Calculated band gap and volume per atom of crystals of space group Cmm2

The table lists the band gap and volume per atom of 7 crystals of space group Cmm2, calculated with PBE in the unnamed plane-wave code. The mean atomic mass in the table was obtained from the chemical formula and was not a result of the calculations.

| crystal | band gap (eV) | mean atomic mass (u) | volume per atom (Å³) |
|---|---|---|---|
| Hf6Al2O15 | 3.22 | 59.34 | 11.7 |
| BAs | 1.12 | 42.87 | 13.9 |
| CaH8 | 1.09 | 5.35 | 14.7 |
| Si | 0.54 | 28.09 | 20.5 |
| Mg3Sn2N2 | 0.00 | 48.34 | 25.8 |
| In3Sb2As | 0.00 | 110.48 | 29.0 |
| KH3 | 0.00 | 10.53 | 15.7 |

Crystals with a larger volume per atom generally had a smaller band gap, although the trend was not strict. The trend was broken by Si and KH3: although the volume per atom was larger for Si (20.5 Å³) than for KH3 (15.7 Å³), the band gap of Si was larger, at 0.54 eV against 0.00 eV.